## Computed mean nearest-neighbour distance and minimum direct gap across crystals of space group Cm

Below are 9 crystals of space group Cm with their mean nearest-neighbour distance and minimum direct gap. All values were calculated in VASP at the PBE+D3(BJ) level.

```
crystal      mean nearest-neighbour distance (Å)  minimum direct gap (eV)
Sc2Sb2Te5Se                                2.873                    0.546
InCuI3Br                                   2.724                    0.435
W3MoSe3S5                                  2.436                    1.321
PtSn2Se4S2                                 2.551                    0.890
As4P3Br3                                   2.506                    0.401
SiGeN2O                                    1.713                    3.974
Al2GaB3N6                                  1.610                    2.218
ScAl2BN4                                   1.764                    2.058
ScCuBr2Cl2                                 2.502                    0.692
```

On the whole, crystals with a larger mean nearest-neighbour distance have a smaller minimum direct gap, though not without exception. The trend fails for Sc2Sb2Te5Se and As4P3Br3. Although the mean nearest-neighbour distance of Sc2Sb2Te5Se is larger (2.873 Å, against 2.506 Å), its minimum direct gap is larger, at 0.546 eV against 0.401 eV. Of all entries, SiGeN2O shows the largest minimum direct gap (3.974 eV) and As4P3Br3 the smallest (0.401 eV). For the 3 entries that contain nitrogen, the mean minimum direct gap comes to 2.750 eV, against 0.714 eV for the others.